## Volume per atom and density of crystals of space group P-3m1

The table below gives volume per atom and density for 12 crystals of space group P-3m1, calculated with LDA using VASP 6.6.1.

\begin{tabular}{lrr}
\hline
crystal & volume per atom (Å³) & density (g/cm³) \\
\hline
CaAl2Si2 & 20.1 & 2.483 \\
AlIn2AsP2 & 19.2 & 5.674 \\
LiTiTe2 & 21.6 & 5.963 \\
ScGa2InO6 & 11.0 & 5.976 \\
Ba2LaTi3O9 & 12.1 & 6.416 \\
InAuI4 & 31.7 & 7.154 \\
Mn2ZnTe3 & 20.9 & 7.387 \\
Ba2LaRu3O9 & 12.2 & 7.840 \\
GaIn2N3 & 11.2 & 8.410 \\
Ag5AuSn6 & 21.8 & 9.201 \\
Hf2NbCN2 & 11.1 & 12.169 \\
W2Mo & 15.4 & 16.666 \\
\hline
\end{tabular}

Sorting by density does not put the crystals in any recognisable order of volume per atom. The density follows directly from two numbers: the mean atomic mass and the volume per atom. Mass in u over volume in Å³, times 1.6605, gives g/cm³. The 3 crystals that contain oxygen have a mean volume per atom of 11.8 Å³. The others have a mean of 19.2 Å³. The density is almost the same for LiTiTe2 (5.963 g/cm³) and ScGa2InO6 (5.976 g/cm³), yet the volume per atom differs clearly, 21.6 Å³ against 11.0 Å³. InAuI4 has the largest volume per atom in the table, at 31.7 Å³. The smallest volume per atom belongs to ScGa2InO6, at 11.0 Å³.